Using r2SCAN in VASP, we obtained the band gaps of 6 crystals that contain hafnium. The table shows them. Before these calculations, all structures had been relaxed with rev-vdW-DF2. The mean atomic mass follows directly from the composition. It is not computed.

```
crystal	mean atomic mass (u)	band gap (eV)
ZrHfBr4Cl2 (C2/m)	83	0.00
HfCdCl6 (R-3m)	63	4.35
HfSnO3 (R-3)	69	2.60
HfTaTe4 (P2/m)	145	0.00
ZrHf2Pb3O9 (P4mm)	81	2.68
HfTiTe4 (P-3m1)	123	0.00
```

Band gap and mean atomic mass mostly run in opposite directions. A larger band gap usually comes with a lower mean atomic mass. ZrHf2Pb3O9 and HfSnO3 go against this trend. The band gap of ZrHf2Pb3O9 is larger (2.68 eV against 2.60 eV). Yet its mean atomic mass is higher: 81 u against 69 u.